Listed below are density of states at the Fermi level, Fermi velocity and volume per atom of 9 crystals with the Heusler structure. All values were calculated with PBE using the unnamed plane-wave code.

```
crystal  DOS at the Fermi level (states/eV per atom)  mean Fermi velocity (×10⁵ m/s)  volume per atom (Å³)
Ta2CdMo                                        0.260                           2.384                 17.96
Ta2HgMo                                        0.306                           2.590                 18.06
Ni2AuSn                                        0.553                           6.520                 14.92
Ni2CuSn                                        0.569                           6.066                 13.44
Ni2AgSn                                        0.584                           6.059                 14.85
Ni2PdSn                                        0.617                           5.592                 14.22
LiTa2Mo                                        0.826                           4.181                 16.42
NbAlMo2                                        0.873                           4.187                 16.09
Ta2InMo                                        1.601                           2.171                 18.23
```

Ta2InMo has the largest volume per atom in the table, 18.23 Å³. The smallest belongs to Ni2CuSn, with 13.44 Å³. A higher Fermi velocity tends to go with a smaller volume per atom, with some exceptions. Ni2AuSn and Ni2PdSn go against this tendency. The Fermi velocity of Ni2AuSn is 6.520 ×10⁵ m/s and that of Ni2PdSn is 5.592 ×10⁵ m/s, but the volume per atom of Ni2AuSn, 14.92 Å³, is larger than that of Ni2PdSn, 14.22 Å³. For Ni2CuSn 13.44 Å³, Ni2AgSn 14.85 Å³, Ni2AuSn 14.92 Å³, which differ only in one element from the same group, the volume per atom rises steadily.